The table below lists mean nearest-neighbour distance, band gap and density for 8 crystals of space group Cmmm that contain oxygen, calculated with PBE in Quantum ESPRESSO 7.5. The mean atomic masses were worked out from the formulas alone.

| crystal | mean nearest-neighbour distance (Å) | mean atomic mass (u) | band gap (eV) | density (g/cm³) |
|---|---|---|---|---|
| TaSO | 2.1911 | 76.3 | 0.0 | 8.131 |
| BaSr2Ti3O9 | 2.1373 | 40.0 | 1.8 | 5.316 |
| RuSO | 2.1047 | 49.7 | 0.0 | 5.979 |
| La2YAl3O9 | 2.0397 | 39.4 | 3.2 | 6.042 |
| Zr2HfTiO8 | 2.0372 | 44.7 | 2.5 | 5.991 |
| NbWO4 | 2.0097 | 56.8 | 0.0 | 8.097 |
| HfTi3O8 | 1.9751 | 37.5 | 2.0 | 5.561 |
| GePbO4 | 1.9712 | 57.3 | 0.0 | 7.841 |

Broadly, a higher mean atomic mass comes with a smaller band gap in this table, although the pattern is not strict. Compare La2YAl3O9 and HfTi3O8: mean atomic mass 39.4 u and 37.5 u, band gap 3.2 eV and 2.0 eV. Here the crystal with the higher mean atomic mass has the larger band gap, against the trend. Taking the 3 crystals that contain titanium separately, their mean band gap comes to 2.1 eV, while the others average 0.6 eV. BaSr2Ti3O9 and La2YAl3O9 have nearly the same mean atomic mass (40.0 u and 39.4 u), but their band gaps differ clearly, 1.8 eV against 3.2 eV. It should be kept in mind that calculations like these do not show which of the crystals can be made. Some have so far been described only on paper.